The values in the table are computed ones: the volume per atom and Fermi velocity of 16 crystals of space group I-4m2, from PBE runs in SIESTA 5.4.2.

| crystal | volume per atom (Å³) | mean Fermi velocity (×10⁵ m/s) |
|---|---|---|
| AlCu2Pt | 13.388 | 7.95 |
| InPb | 31.274 | 9.85 |
| SiSn | 22.264 | 12.19 |
| TaSi | 16.960 | 6.30 |
| TiCuAgRu | 14.615 | 2.99 |
| GaSi | 17.413 | 11.09 |
| GaSb | 24.890 | 11.69 |
| SiPb | 25.158 | 11.44 |
| TaAl2Ni | 14.805 | 3.23 |
| Cu2PtRh | 13.613 | 1.95 |
| AlNiAu | 17.294 | 6.16 |
| TiGaAgRu | 15.472 | 3.60 |
| Cu2AgIr | 14.187 | 2.59 |
| SnPb | 31.322 | 11.61 |
| GaPb | 27.313 | 10.05 |
| NbAl2Ni | 14.854 | 2.88 |

SnPb has the largest volume per atom in the table, at 31.322 Å³, and AlCu2Pt has the smallest volume per atom, at 13.388 Å³. There is a tendency in the table: a larger volume per atom mostly comes with a higher Fermi velocity.

An example that breaks the trend is NbAl2Ni, which has a larger volume per atom than AlCu2Pt (14.854 Å³ and 13.388 Å³) but a Fermi velocity that is lower (2.88 ×10⁵ m/s and 7.95 ×10⁵ m/s). AlCu2Pt and Cu2PtRh have almost the same volume per atom, 13.388 Å³ and 13.613 Å³, but their Fermi velocity differs clearly, 7.95 ×10⁵ m/s against 1.95 ×10⁵ m/s.